Using VASP 6.6.1 at the PBE level, I obtained the band gap and mean nearest-neighbour distance for 13 crystals that contain yttrium, as tabulated below. The column of mean atomic masses reflects only the composition given by each formula, not the calculations.

```
crystal,structure,mean atomic mass (u),band gap (eV),mean nearest-neighbour distance (Å)
Cs2YAuI6,P4/mmm,131.3,0.0,3.1831
Y2Se2S,P-6m2,73.6,0.9,2.7748
Y3GaC,Pm-3m,69.7,0.0,2.6313
Y3C2I,P-3m1,69.6,0.3,2.6140
Y2BiO2,I4/mmm,83.8,0.0,2.5028
YCoCuP2,I-4m2,54.7,0.0,2.4310
YSc2In2N5,Cmmm,47.8,0.5,2.2981
YPb2BiO6,P4/mmm,80.8,0.0,2.2723
Y3Sc2Al2N7,R3m,36.3,0.2,2.2657
YAl2N3,Pmmm,30.8,1.4,2.1547
LuYTa2O8,P2,62.8,4.1,1.9858
Y2ScBN4,Pmm2,36.2,0.2,1.9457
YCrO4,I4_1/a,34.1,0.0,1.8268
```

In general, the mean nearest-neighbour distance is larger where the mean atomic mass is higher, although the trend is not strict. An exception is found for YPb2BiO6 and Y3C2I: the mean atomic mass of YPb2BiO6 is higher (80.8 u against 69.6 u), yet its mean nearest-neighbour distance is smaller (2.2723 Å against 2.6140 Å).